**Results for crystals of space group P4/mmm that contain nickel: longitudinal speed of sound, density and elastic constant C44**

The table lists the longitudinal speed of sound, density and elastic constant C44 of 10 crystals of space group P4/mmm that contain nickel, calculated with MEAM in LAMMPS. Unlike the other columns, the mean atomic mass requires no calculation, only the formula.

```
crystal,longitudinal speed of sound (km/s),mean atomic mass (u),density (g/cm³),C44 (GPa)
CoNi,6.157,59,8.87,132.35
FeCoNi6,5.981,58,8.72,115.77
MnCoNi6,5.827,58,8.69,109.86
FeCo2Ni,6.229,58,8.60,122.27
MnFe3Ni12,5.925,58,8.55,105.02
MnFe2Ni9,5.894,58,8.55,103.84
Fe8Co7Ni,6.176,57,8.18,152.73
Fe3CoNi2,5.791,57,8.30,85.36
Fe9Co5Ni2,5.981,57,8.19,143.08
Al5CoNi4,6.619,43,5.98,118.15
```

- Al5CoNi4 shows the highest longitudinal speed of sound of the set, 6.619 km/s, and Fe3CoNi2 the lowest, 5.791 km/s.
- Where the longitudinal speed of sound is higher, the elastic constant C44 is mostly higher too.
- The trend does not hold for Al5CoNi4 against Fe9Co5Ni2. Although Al5CoNi4 has a higher longitudinal speed of sound, 6.619 km/s compared with 5.981 km/s, its elastic constant C44 of 118.15 GPa is lower than the 143.08 GPa of Fe9Co5Ni2.
- The 3 crystals that contain manganese have a mean longitudinal speed of sound of 5.882 km/s, against 6.133 km/s for the others.